Calculations with PBE, run in the unnamed code, provide the volume per atom and density of the 10 crystals that contain iridium in the table below. Unlike the other columns, the mean atomic mass comes from the formula alone, not from the calculations. Because PBE usually overestimates volumes slightly, the densities it gives are usually slightly too low.

| crystal | structure | volume per atom (Å³) | mean atomic mass (u) | density (g/cm³) |
|---|---|---|---|---|
| MnIrB3 | P6/mmm | 12.09 | 55.9 | 7.7 |
| IrRuSi3 | P3m1 | 15.52 | 75.5 | 8.1 |
| Ba2Ir | cubic Laves | 31.62 | 155.6 | 8.2 |
| IrB3 | P6_3/mmc | 9.82 | 56.2 | 9.5 |
| Li3YPdIr3 | P4mm | 17.03 | 99.1 | 9.7 |
| IrC3 | I4/mmm | 8.74 | 57.1 | 10.8 |
| IrB3 | I4/mmm | 8.43 | 56.2 | 11.1 |
| IrO2 | P4_2/mnm | 11.06 | 74.7 | 11.2 |
| IrAs | CsCl type | 15.62 | 133.6 | 14.2 |
| TlPdIr | P-62m | 18.59 | 167.7 | 15.0 |

As a rule, the mean atomic mass is higher where the volume per atom is larger. MnIrB3 runs against this tendency: its volume per atom is larger than that of IrC3 (12.09 Å³ against 8.74 Å³), yet its mean atomic mass is lower (55.9 u against 57.1 u). The volume per atom ranges from 8.43 Å³ for IrB3 (I4/mmm) to 31.62 Å³ for Ba2Ir.